### Elemental crystals: entropy at 298 K and density of states at the Fermi level

The table lists the entropy at 298 K and density of states at the Fermi level of 9 elemental crystals. All values were calculated with PBEsol in VASP 6.6.1.

| crystal | entropy at 298 K (J/(K·mol of atoms)) | DOS at the Fermi level (states/eV per atom) |
|---|---|---|
| Ti (fcc) | 35 | 1.6 |
| Ag (fcc) | 41 | 0.3 |
| Sn (diamond) | 44 | 0.1 |
| Al (fcc) | 27 | 0.4 |
| Ta (bcc) | 41 | 1.3 |
| Ti (hcp) | 32 | 1.0 |
| Sn (P6_3/mmc) | 44 | 0.0 |
| Hf (fcc) | 48 | 1.4 |
| Mo (bcc) | 29 | 0.6 |

We find no clear link between the density of states at the Fermi level and the entropy at 298 K here.